### Computed elastic constant C44, elastic constant C33, formation energy and transverse speed of sound for crystals of four elements

For 8 crystals of four elements, the table gives the elastic constant C44, elastic constant C33, formation energy and transverse speed of sound as obtained from revPBE+D3(BJ) calculations carried out with CP2K.

| crystal | structure | C44 (GPa) | C33 (GPa) | formation energy (eV/atom) | transverse speed of sound (km/s) |
|---|---|---|---|---|---|
| Cd2HgTe2Se | I-4m2 | 16 | 51 | −0.348 | 1.33 |
| Cd2HgSe2S | I-4m2 | 19 | 61 | −0.460 | 1.40 |
| Cd3Hg2SeS4 | R3m | 10 | 83 | −0.495 | 1.43 |
| Zn2Cd3SeS4 | R3m | 14 | 113 | −0.720 | 1.90 |
| Zn2Hg2SeS3 | P3m1 | 15 | 118 | −0.486 | 1.67 |
| Mg2GeSnO6 | R3 | 76 | 244 | −2.001 | 4.12 |
| Si3Ge2PbC2 | P3m1 | 47 | 245 | 0.566 | 2.99 |
| Si3Ge2SnC2 | P3m1 | 55 | 277 | 0.430 | 3.56 |

Of the crystals listed, Mg2GeSnO6 has the highest transverse speed of sound, 4.12 km/s, and Cd2HgTe2Se the lowest, 1.33 km/s. On the whole, the elastic constant C33 is higher where the transverse speed of sound is higher.

Zn2Cd3SeS4 and Zn2Hg2SeS3 show that the rule can fail. The transverse speed of sound is higher for Zn2Cd3SeS4 (1.90 km/s) than for Zn2Hg2SeS3 (1.67 km/s), whereas the elastic constant C33 is lower for Zn2Cd3SeS4 (113 GPa) than for Zn2Hg2SeS3 (118 GPa). The 5 crystals that contain selenium have a mean transverse speed of sound of 1.55 km/s, compared with 3.56 km/s for the rest.